## Results for crystals that contain silver: density, maximum zone-centre phonon frequency without LO shift, mean nearest-neighbour distance and minimum optical phonon frequency

The table covers 18 crystals that contain silver. Its columns give the density, maximum zone-centre phonon frequency without LO shift, mean nearest-neighbour distance and minimum optical phonon frequency. Every value comes from a calculation with PBEsol in the unnamed plane-wave code.

```
crystal              density (g/cm³)  max. phonon at Γ, no LO shift (cm⁻¹)  mean nearest-neighbour distance (Å)  min. optical phonon at Γ (cm⁻¹)
MgAg2SnSe4 (I-42m)               5.2                                   274                                2.580                             30.2
AgAuSn (I4/mmm)                 11.9                                   149                                2.769                             39.3
BeAg2SnS4 (I-4)                  4.8                                   520                                2.245                             35.5
AlNi2AgTe4 (I-42m)               6.1                                   303                                2.507                             46.4
NiCu2Ag (P4mm)                   9.8                                   260                                2.495                            116.1
AgRu (R-3m)                     11.7                                   229                                2.710                            109.3
AgMo3 (Pm-3n)                   10.6                                   232                                2.566                            104.5
CdAg2GeSe2S2 (Fmm2)              5.4                                   339                                2.382                             27.7
Ag3Sn (Pmmn)                    10.1                                   162                                2.921                             65.8
AgCSN (R3m)                      3.2                                  2164                                1.535                             67.2
InAg2Au (P4/mmm)                12.3                                   154                                2.877                             74.8
AgMo3 (Cmmm)                    10.5                                   254                                2.691                             23.3
ScAgSe2 (I-42d)                  4.8                                   280                                2.571                             14.7
AgPt (P4/nmm)                   16.0                                   189                                2.772                             81.3
Ag2AsO3F (C2/c)                  6.1                                   788                                1.884                             21.0
CdAg2GeTe4 (I-42m)               6.1                                   217                                2.680                             27.2
Cu4AgSn (C2)                     9.6                                   219                                2.601                             61.4
Y3Zn2Ag (P4/mmm)                 6.3                                   151                                3.053                             75.7
```

In most pairs of crystals, the one with the larger mean nearest-neighbour distance has the lower maximum zone-centre phonon frequency without LO shift. Ag3Sn is an exception. Its mean nearest-neighbour distance is larger than that of AgAuSn, 2.921 Å against 2.769 Å. Yet its maximum zone-centre phonon frequency without LO shift is higher, 162 cm⁻¹ against 149 cm⁻¹.